Below are the Debye temperature, effective electron mass and minimum direct gap of 6 crystals that contain tin, each calculated with WC using SIESTA.

| crystal | structure | elastic Debye temperature (K) | electron mass (mₑ) | minimum direct gap (eV) |
|---|---|---|---|---|
| Ba2ZrSnO6 | Fm-3m | 514.3 | 0.44 | 3.765 |
| MgSnAs2 | I-42d | 240.3 | 0.04 | 0.413 |
| BaTi2SnO6 | Amm2 | 454.1 | 0.90 | 1.179 |
| Sn2SeO3 | R-3m | 343.6 | 0.25 | 1.535 |
| MgSnN2 | R-3m | 647.3 | 0.15 | 1.751 |
| SnPbSeS | R3m | 242.7 | 0.36 | 1.231 |

Crystals with a higher Debye temperature mostly have a larger minimum direct gap as well, though not in every case. Compare BaTi2SnO6 with Sn2SeO3: BaTi2SnO6 has the higher Debye temperature (454.1 K versus 343.6 K), but a minimum direct gap (1.179 eV) that is smaller than that of Sn2SeO3 (1.535 eV). Of all entries, MgSnN2 shows the highest Debye temperature, 647.3 K. At the other end is MgSnAs2, with 240.3 K.